Using PBE in VASP 6.6.1, we obtained the density and volume per atom of 13 crystals that contain titanium. The table shows them. The column for mean atomic mass is derived from the formula rather than calculated.

| crystal | structure | density (g/cm³) | mean atomic mass (u) | volume per atom (Å³) |
|---|---|---|---|---|
| TiTa2 | Pn-3m | 8.99 | 136.59 | 25.2 |
| Ti3Mo2Te3 | P4mm | 7.92 | 89.79 | 18.8 |
| TiPbO4 | Cmmm | 6.87 | 53.18 | 12.8 |
| TiMoTe3 | P4/mmm | 6.43 | 105.32 | 27.2 |
| TiMoBC2 | I-4m2 | 6.37 | 35.73 | 9.3 |
| Ti2SnS | P6_3/mmc | 5.71 | 61.63 | 17.9 |
| Ti2Te2Se | P4/mmm | 5.68 | 85.98 | 25.1 |
| Ti3C | Cu3Au type | 5.07 | 38.90 | 12.8 |
| HfTi2S4 | P-3m1 | 4.99 | 57.49 | 19.1 |
| TiMoS4 | F-43m | 4.95 | 45.34 | 15.2 |
| TiB | NiAs type | 3.98 | 29.34 | 12.2 |
| YTi | P6/mmm | 3.91 | 68.39 | 29.0 |
| Ti5Si | I4/mmm | 3.80 | 44.57 | 19.5 |

In most cases, a higher mean atomic mass goes with a larger volume per atom. Compare Ti2SnS with Ti5Si. The mean atomic mass of Ti2SnS is higher, at 61.63 u against 44.57 u. But its volume per atom is smaller, at 17.9 Å³ against 19.5 Å³.